**Crystals of space group Amm2: mean nearest-neighbour distance, density and formation energy**

For 19 crystals of space group Amm2, the mean nearest-neighbour distance, density and formation energy given here were computed at the PBEsol level using VASP.

| crystal | mean nearest-neighbour distance (Å) | density (g/cm³) | formation energy (eV/atom) |
|---|---|---|---|
| Sr2ZrPbO6 | 2.169 | 6.427 | -2.54 |
| MgZrHfO5 | 2.016 | 5.872 | -3.38 |
| KLaRu2O6 | 2.076 | 6.582 | -1.78 |
| Al3BP3N | 1.962 | 2.677 | -0.58 |
| NbAlRu | 2.593 | 8.007 | -0.34 |
| La2AuPdSi4 | 2.630 | 7.293 | -0.63 |
| Hf3WO8 | 2.066 | 11.156 | -3.07 |
| Ti4V4CN7 | 2.047 | 5.854 | -1.45 |
| AlGa7Ag4 | 2.626 | 6.942 | 0.01 |
| VMnB2 | 1.977 | 6.270 | -0.69 |
| Ta3W3B2P2 | 2.322 | 14.851 | -0.45 |
| ZrHf6TiO16 | 2.005 | 9.416 | -3.56 |
| Ti3AlCoNiRh2 | 2.572 | 7.617 | -0.62 |
| Nb3Cu2TeS6 | 2.366 | 5.569 | -0.86 |
| Co3Cu3Sb2 | 2.529 | 9.731 | 0.09 |
| Ge3Sn3TeSe3S2 | 2.703 | 5.766 | -0.28 |
| In2Cu3Ag | 2.658 | 9.386 | 0.05 |
| TaW2MoN4 | 2.175 | 14.264 | -0.64 |
| ZrHfSn2Pb4O12 | 2.129 | 9.081 | -2.05 |

In general, the mean nearest-neighbour distance rises with the formation energy, though not in every case. One departure concerns Al3BP3N and Sr2ZrPbO6. The formation energy is -0.58 eV/atom for Al3BP3N and -2.54 eV/atom for Sr2ZrPbO6, while the mean nearest-neighbour distance is 1.962 Å and 2.169 Å respectively, so the mean nearest-neighbour distance of Al3BP3N is smaller despite the higher formation energy. A further exception is VMnB2 compared with Hf3WO8: the formation energy of VMnB2 is higher (-0.69 eV/atom against -3.07 eV/atom), yet its mean nearest-neighbour distance is smaller (1.977 Å against 2.066 Å).